## Table of Poisson's ratio, Debye temperature, mean nearest-neighbour distance and longitudinal speed of sound for crystals that contain platinum

For 13 crystals that contain platinum, the table gives the Poisson's ratio, Debye temperature, mean nearest-neighbour distance and longitudinal speed of sound as we calculate them with PET-OMat-S, using UPET 0.3.1.

| crystal | Poisson's ratio | elastic Debye temperature (K) | mean nearest-neighbour distance (Å) | longitudinal speed of sound (km/s) |
|---|---|---|---|---|
| YMgPt (P-62m) | 0.34 | 228.2 | 2.85 | 3.895 |
| Ag4Pt3Ir (P-6m2) | 0.35 | 254.1 | 2.78 | 3.977 |
| YGa2Pt2 (I4/mmm) | 0.35 | 235.1 | 2.64 | 3.870 |
| FeCoPtMo (P4/nmm) | 0.30 | 373.9 | 2.63 | 4.975 |
| Fe3NiPt2 (C2/m) | 0.32 | 338.3 | 2.62 | 4.627 |
| Pt4Bi5P3 (R3) | 0.34 | 208.0 | 2.56 | 3.567 |
| Co5Ni2Pt3 (P4/mmm) | 0.17 | 392.2 | 2.56 | 4.402 |
| FeCoNi4Pt3 (Cm) | 0.20 | 358.9 | 2.56 | 4.168 |
| Mn3PtIrMo3 (Pm) | 0.31 | 398.3 | 2.55 | 5.442 |
| Al2AuPt (P2_1/c) | 0.36 | 235.8 | 2.54 | 3.883 |
| Co3Cu2Pt2 (I4/mmm) | 0.31 | 357.0 | 2.54 | 4.759 |
| Fe3CoNi5Pt3 (Pmmm) | 0.24 | 421.9 | 2.53 | 5.000 |
| NiPtSiGe (Pm) | 0.33 | 324.9 | 2.40 | 4.691 |

Of all entries, Al2AuPt shows the highest Poisson's ratio (0.36) and Co5Ni2Pt3 the lowest Poisson's ratio (0.17). We see Poisson's ratio and Debye temperature move in opposite directions in most rows: a crystal with a higher Poisson's ratio usually has a lower Debye temperature. Mn3PtIrMo3 and FeCoNi4Pt3 go against this tendency: Mn3PtIrMo3 has the higher Poisson's ratio (0.31 against 0.20), yet its Debye temperature is higher, 398.3 K against 358.9 K. For the remaining crystals the mean Poisson's ratio is 0.34, while for the 5 that contain cobalt it is 0.24.